## Calculated band gaps of crystals that contain carbon

The values of band gaps in this table are calculated, not measured. They come from optB88-vdW runs in SIESTA for 8 crystals that contain carbon. PBE was used for the preceding structure relaxation. Mean atomic masses are taken from the formulas.

| crystal | structure | mean atomic mass (u) | band gap (eV) |
|---|---|---|---|
| Cu3HgC | Pm-3m | 80.6 | 0.000 |
| ZrMoCN | R3m | 53.3 | 0.000 |
| CrMoC2 | P4/mmm | 43.0 | 0.000 |
| Li3HgB4C4 | P2/m | 26.1 | 0.000 |
| NiCO3 | R-3c | 23.7 | 1.538 |
| Al4C3 | R-3m | 20.6 | 1.436 |
| SiC | wurtzite | 20.0 | 2.440 |
| Li3CuB4C4 | P2/m | 14.6 | 0.352 |

In this table, the band gap tends to be smaller where the mean atomic mass is higher. NiCO3 has a higher mean atomic mass than Li3CuB4C4, at 23.7 u against 14.6 u. Yet its band gap is larger, at 1.538 eV against 0.352 eV.